Below are the band gap, density and lattice parameter a of 15 crystals with the rock-salt structure. They were calculated, not measured. The method was SCAN, and the program was GPAW.

| crystal | band gap (eV) | density (g/cm³) | a (Å) |
|---|---|---|---|
| LiH | 3.595 | 0.81 | 4.018 |
| KBr | 5.070 | 2.79 | 6.568 |
| RbCl | 5.526 | 2.83 | 6.569 |
| KI | 4.586 | 3.14 | 7.053 |
| LiI | 5.006 | 4.07 | 6.021 |
| AlN | 5.423 | 4.14 | 4.038 |
| ScN | 0.378 | 4.32 | 4.492 |
| ScAs | 0.000 | 4.87 | 5.468 |
| SrO | 3.803 | 5.01 | 5.160 |
| ZrC | 0.000 | 6.61 | 4.699 |
| ZnO | 1.514 | 6.99 | 4.261 |
| ZnTe | 0.000 | 6.99 | 5.680 |
| GaN | 0.966 | 7.37 | 4.226 |
| HfN | 0.000 | 13.96 | 4.507 |
| TaN | 0.000 | 15.40 | 4.381 |

Sorted by density, the table starts with LiH at 0.81 g/cm³. It ends with TaN at 15.40 g/cm³. Crystals with a higher density mostly have a smaller band gap.

An exception appears with AlN and LiH. With 4.14 g/cm³, AlN has the higher density, while LiH has 0.81 g/cm³. The band gap of AlN, 5.423 eV, is larger than the 3.595 eV of LiH. Taken together, the 5 crystals that contain nitrogen average 9.04 g/cm³ in density. The remaining crystals average 4.41 g/cm³.